Crystals of three elements and their calculated Fermi velocity and mean nearest-neighbour distance

The values in the table come from PBE calculations in Quantum ESPRESSO 7.5 and give the Fermi velocity and mean nearest-neighbour distance of 11 crystals of three elements.

| crystal | structure | mean Fermi velocity (×10⁵ m/s) | mean nearest-neighbour distance (Å) |
|---|---|---|---|
| TiAlN2 | R3m | 2.415 | 1.936 |
| WMoN2 | P4/mmm | 5.240 | 2.164 |
| BSbP2 | P-4m2 | 7.694 | 2.210 |
| TiNbP2 | Imm2 | 1.998 | 2.515 |
| TaNbP2 | Imm2 | 3.600 | 2.539 |
| NiRuGe2 | P4/mmm | 3.939 | 2.585 |
| Ti2SiPb | P-6m2 | 2.625 | 2.648 |
| TaNbCo2 | P4/mmm | 2.806 | 2.657 |
| TiZn2Pd | Heusler | 3.093 | 2.674 |
| ZnPt2Sn | F-43m | 6.665 | 2.808 |
| Cd2RhW | Heusler | 1.523 | 2.820 |

Across the table, the Fermi velocity gives no clear indication of the mean nearest-neighbour distance. Averaged over the 4 crystals that contain titanium, the Fermi velocity is 2.533 ×10⁵ m/s, compared with 4.495 ×10⁵ m/s for the rest. BSbP2 has the highest Fermi velocity in the table, 7.694 ×10⁵ m/s, and Cd2RhW has the lowest, 1.523 ×10⁵ m/s.